# Crystals of two elements: bulk modulus, volume per atom and density

Here are 11 crystals of two elements with their bulk modulus, volume per atom and density. The values were calculated with LDA, using SIESTA.

\begin{tabular}{lrrrr}
\hline
crystal & structure & bulk modulus (GPa) & volume per atom (Å³) & density (g/cm³) \\
\hline
SnP & rock salt & 82.6 & 20.9 & 5.952 \\
Sn3N4 & I-43d & 76.2 & 14.2 & 6.883 \\
InS & Pnnm & 44.1 & 22.2 & 5.504 \\
Al2Pt & antifluorite & 133.8 & 16.9 & 8.161 \\
ScRu & CsCl type & 171.7 & 15.5 & 7.818 \\
MnAu & CsCl type & 154.8 & 15.2 & 13.720 \\
TiS2 & P6\_3/mmc & 58.3 & 17.7 & 3.496 \\
RuTe2 & Pa-3 & 131.6 & 21.9 & 9.019 \\
Ru2P & antifluorite & 282.0 & 13.6 & 9.473 \\
Na3As & P6\_3/mmc & 26.7 & 23.4 & 2.551 \\
CuS & zinc blende & 103.5 & 16.6 & 4.781 \\
\hline
\end{tabular}

On the whole, the density goes up with the bulk modulus: where the bulk modulus is higher, the density is mostly higher too. The tendency does not hold for ScRu and RuTe2. Although ScRu has a higher bulk modulus (171.7 GPa against 131.6 GPa), its density (7.818 g/cm³) is lower than that of RuTe2 (9.019 g/cm³). Likewise, CuS has a higher bulk modulus than Sn3N4 (103.5 GPa and 76.2 GPa), but the density of CuS is lower than that of Sn3N4, with 4.781 g/cm³ against 6.883 g/cm³.